The table below lists the mean nearest-neighbour distance and density of states near the Fermi level of 11 crystals of four elements, all calculated with optB88-vdW in SIESTA.

```
crystal      structure  mean nearest-neighbour distance (Å)  DOS within 0.2 eV of the Fermi level (states/eV per atom)
CaSiBN          P4/nmm                                 1.87                                                        0.2
TiSnSe2S2         P2/m                                 2.54                                                        0.3
Ba2TaIrO6       P4/mmm                                 2.18                                                        0.3
NaNiCuS2          P3m1                                 2.41                                                        0.9
CoNiPdSi6         Imm2                                 2.37                                                        0.3
LuNi2B2C        I4/mmm                                 1.86                                                        0.5
ScNbPS2            R3m                                 2.51                                                        0.5
Li2PbAsN        P4/mmm                                 2.34                                                        0.6
NiPdPtSi6         Imm2                                 2.42                                                        0.3
ZrPt2GeN4           Cm                                 1.95                                                        0.5
Ni2Bi2Se3S3         R3                                 2.47                                                        0.7
```

There is no clear trend linking mean nearest-neighbour distance to density of states near the Fermi level among these crystals. Of all the crystals here, LuNi2B2C has the smallest mean nearest-neighbour distance, 1.86 Å, and TiSnSe2S2 the largest, 2.54 Å.

Whether all of these crystals can be made is not something these calculations show. A few exist only on paper.